This table gives calculated density, mean nearest-neighbour distance and net spin moment per atom for 17 crystals of the CsCl type. The method is PBE, and the program is VASP 6.6.1. No calculation enters the mean atomic mass, which is fixed by the formula of each crystal.

| crystal | density (g/cm³) | mean nearest-neighbour distance (Å) | net moment per atom (μB) | mean atomic mass (u) |
|---|---|---|---|---|
| CrSi | 5.540 | 2.4982 | 0.65 | 40.0 |
| CoRh | 10.279 | 2.5703 | 1.57 | 80.9 |
| TiCo | 6.695 | 2.5816 | 0.42 | 53.4 |
| VRu | 9.324 | 2.6004 | 0.30 | 76.0 |
| TaFe | 13.668 | 2.6536 | 0.45 | 118.4 |
| NbFe | 8.569 | 2.6554 | 0.47 | 74.4 |
| CoAg | 9.593 | 2.6568 | 0.84 | 83.4 |
| LiMn | 3.531 | 2.6638 | 0.00 | 30.9 |
| ZrCu | 7.333 | 2.8340 | 0.00 | 77.4 |
| HfV | 10.397 | 2.8765 | 1.18 | 114.7 |
| ZrV | 6.309 | 2.8965 | 1.11 | 71.1 |
| ErZn | 8.400 | 3.1027 | 1.22 | 116.3 |
| GdZn | 7.880 | 3.1235 | 3.77 | 111.3 |
| TmHg | 11.666 | 3.2448 | 0.66 | 184.8 |
| TmCd | 8.655 | 3.2729 | 0.66 | 140.7 |
| TmMg | 5.595 | 3.3397 | 0.63 | 96.6 |
| DyBi | 10.087 | 3.4120 | 2.29 | 185.7 |

There is a tendency for the mean nearest-neighbour distance to be larger in crystals whose mean atomic mass is higher. CoRh and LiMn go against the tendency. With 80.9 u against 30.9 u, the mean atomic mass of CoRh is higher, while its mean nearest-neighbour distance, 2.5703 Å, is smaller than that of LiMn, 2.6638 Å. The largest mean nearest-neighbour distance belongs to DyBi (3.4120 Å), the smallest mean nearest-neighbour distance to CrSi (2.4982 Å).

As a rule, PBE gives slightly large volumes and hence slightly low densities.